# Results for crystals of the Cu3Au type: lattice parameter a and density

The table lists the lattice parameter a and density of 9 crystals of the Cu3Au type, calculated with BLYP+D3(BJ) in VASP.

```
crystal	a (Å)	density (g/cm³)
Fe3W	3.59	12.6
HfH3	3.05	10.6
SrMg3	4.80	2.4
Hf3Au	4.29	15.4
CoPd3	3.83	11.2
ScAl3	4.01	3.2
CdCu3	3.75	9.5
Tc3Mo	3.88	11.0
Cd3Ir	4.16	12.2
```

The lattice parameter a was largest for SrMg3 (4.80 Å) and smallest for HfH3 (3.05 Å). In this set of crystals, the density varied without any apparent dependence on the lattice parameter a.